I ran PBE calculations in SIESTA for 15 crystals of 5 elements, and the table gives the density, volume per atom and formation energy that came out of them. The mean atomic mass is not a result of the calculations. It follows from the formula.

| crystal | structure | density (g/cm³) | mean atomic mass (u) | volume per atom (Å³) | formation energy (eV/atom) |
|---|---|---|---|---|---|
| BaZrNbPbO6 | Pmm2 | 7.2 | 62.5 | 14.4 | -2.79 |
| Sr4TiNb2PbO12 | P4/mmm | 5.6 | 49.2 | 14.5 | -2.70 |
| BaSrZrPbO6 | F-43m | 6.6 | 61.9 | 15.5 | -2.60 |
| CaLi2MgP2O8 | P-3 | 2.9 | 19.2 | 10.8 | -2.54 |
| Ba4TiRuSn2O12 | I4/mmm | 6.6 | 56.4 | 14.1 | -2.33 |
| Mg2Zn2SiSnO8 | Imm2 | 4.9 | 32.4 | 11.0 | -2.05 |
| ScAlGaInN4 | Pm | 4.9 | 39.1 | 13.2 | -0.98 |
| ZrHfTiWSi8 | P2 | 6.6 | 60.5 | 15.1 | -0.46 |
| NiPd2PtSiGe3 | Pm | 9.4 | 89.1 | 15.8 | -0.40 |
| MgSi2Ge2Sn3N8 | P1 | 5.3 | 43.4 | 13.5 | -0.32 |
| Ga4In4SbAs5P2 | Fmm2 | 5.0 | 81.0 | 26.9 | -0.26 |
| Li6Zn2Ir6GeSn | Fmm2 | 11.1 | 94.8 | 14.2 | -0.22 |
| In3CuAu2PdSn | Pm | 10.4 | 128.4 | 20.6 | -0.18 |
| Al3In3Bi2SbAs3 | Cm | 5.3 | 99.2 | 31.1 | -0.11 |
| Au2As2TeSe2S3 | Cm | 5.5 | 92.6 | 27.8 | 0.08 |

A higher mean atomic mass usually goes with a larger volume per atom here. Li6Zn2Ir6GeSn and BaSrZrPbO6 go against this: with 94.8 u against 61.9 u, Li6Zn2Ir6GeSn has the higher mean atomic mass, while its volume per atom (14.2 Å³) is smaller than that of BaSrZrPbO6 (15.5 Å³).